Calculations with PBEsol0 in PySCF 2.15.1 were carried out for 7 crystals that contain copper. The table gives the resulting minimum direct gaps. The geometries were not relaxed in these calculations but taken from an earlier relaxation with r2SCAN. The mean atomic mass listed in the table is not a calculated result. It follows directly from the chemical formula.

| crystal | structure | minimum direct gap (eV) | mean atomic mass (u) |
|---|---|---|---|
| Cu2HgI4 | I-42m | 2.12 | 119.33 |
| CuI | zinc blende | 2.75 | 95.22 |
| Cu2HgBr4 | I-42m | 1.67 | 92.47 |
| InCuSe2 | P-4m2 | 0.82 | 84.08 |
| Cu2HgCl4 | I-42m | 1.57 | 67.07 |
| Li2CuSb | F-43m | 2.14 | 49.80 |
| CuCl | zinc blende | 2.36 | 49.50 |

Of the crystals in the table, CuI has the largest minimum direct gap (2.75 eV) and InCuSe2 the smallest (0.82 eV). The minimum direct gap and the mean atomic mass do not appear to be related in any clear way here. For Cu2HgI4 and Li2CuSb the minimum direct gap is 2.12 eV and 2.14 eV, nearly equal, whereas the mean atomic mass is clearly different, 119.33 u and 49.80 u.